Crystals of 5 elements: mean nearest-neighbour distance and bulk modulus

We compute the mean nearest-neighbour distance and bulk modulus of 13 crystals of 5 elements with PET-MAD-S 1.6, using UPET 0.3.1, and collect the results in the table.

```json
[
  {"crystal": "Mg3ZnCd2Hg2Se8", "structure": "Cm", "mean nearest-neighbour distance (Å)": 2.560, "bulk modulus (GPa)": 48.6},
  {"crystal": "ZnCu2SnSe2S2", "structure": "P-4", "mean nearest-neighbour distance (Å)": 2.360, "bulk modulus (GPa)": 65.2},
  {"crystal": "Mg3ZnCd2Se3S3", "structure": "Cm", "mean nearest-neighbour distance (Å)": 2.462, "bulk modulus (GPa)": 54.9},
  {"crystal": "Al5In2Sb3AsP3", "structure": "Cm", "mean nearest-neighbour distance (Å)": 2.494, "bulk modulus (GPa)": 60.3},
  {"crystal": "Ga4In2Sb4AsP", "structure": "P3m1", "mean nearest-neighbour distance (Å)": 2.562, "bulk modulus (GPa)": 52.4},
  {"crystal": "Mg2Zn3Cd2HgTe8", "structure": "Cm", "mean nearest-neighbour distance (Å)": 2.703, "bulk modulus (GPa)": 40.5},
  {"crystal": "Al2Ga3InAs4P2", "structure": "Pm", "mean nearest-neighbour distance (Å)": 2.418, "bulk modulus (GPa)": 66.9},
  {"crystal": "ZrSi3GeSnN8", "structure": "R3m", "mean nearest-neighbour distance (Å)": 1.910, "bulk modulus (GPa)": 231.8},
  {"crystal": "Al2In6Sb2As5P", "structure": "Imm2", "mean nearest-neighbour distance (Å)": 2.552, "bulk modulus (GPa)": 55.0},
  {"crystal": "Mg4SiGe2SnN8", "structure": "P1", "mean nearest-neighbour distance (Å)": 1.890, "bulk modulus (GPa)": 152.3},
  {"crystal": "Li2PdPt2SN8", "structure": "C2/m", "mean nearest-neighbour distance (Å)": 1.892, "bulk modulus (GPa)": 135.2},
  {"crystal": "Al5In2SbAsP5", "structure": "Cm", "mean nearest-neighbour distance (Å)": 2.421, "bulk modulus (GPa)": 67.9},
  {"crystal": "ZnCuPd2Ir4B4", "structure": "P1", "mean nearest-neighbour distance (Å)": 2.151, "bulk modulus (GPa)": 217.8}
]
```

Of all entries, ZrSi3GeSnN8 has the highest bulk modulus, at 231.8 GPa, and Mg2Zn3Cd2HgTe8 has the lowest, at 40.5 GPa. Where the mean nearest-neighbour distance is larger, the bulk modulus is usually lower. ZrSi3GeSnN8 and Mg4SiGe2SnN8 run against this tendency: ZrSi3GeSnN8 has the larger mean nearest-neighbour distance of the two (1.910 Å against 1.890 Å), yet its bulk modulus, 231.8 GPa, is higher than that of Mg4SiGe2SnN8, 152.3 GPa.